## Calculated lattice parameter c, band gap and mean nearest-neighbour distance of crystals of space group P4_2/mnm that contain oxygen

Here you'll find 6 crystals of space group P4_2/mnm that contain oxygen. For each, the lattice parameter c, band gap and mean nearest-neighbour distance were calculated with vdW-DF-cx in SIESTA.

```
crystal	c (Å)	band gap (eV)	mean nearest-neighbour distance (Å)
SiO2	2.712	5.0	1.7811
HfO2	3.226	3.8	2.0845
TiO2	2.957	1.8	1.9500
ZnO	3.296	1.0	1.9538
GeO2	2.936	0.8	1.9100
CrO2	2.903	0.0	1.8861
```

There is no clear connection between the mean nearest-neighbour distance and the band gap for these crystals. The band gap ranges from 0.0 eV for CrO2 up to 5.0 eV for SiO2.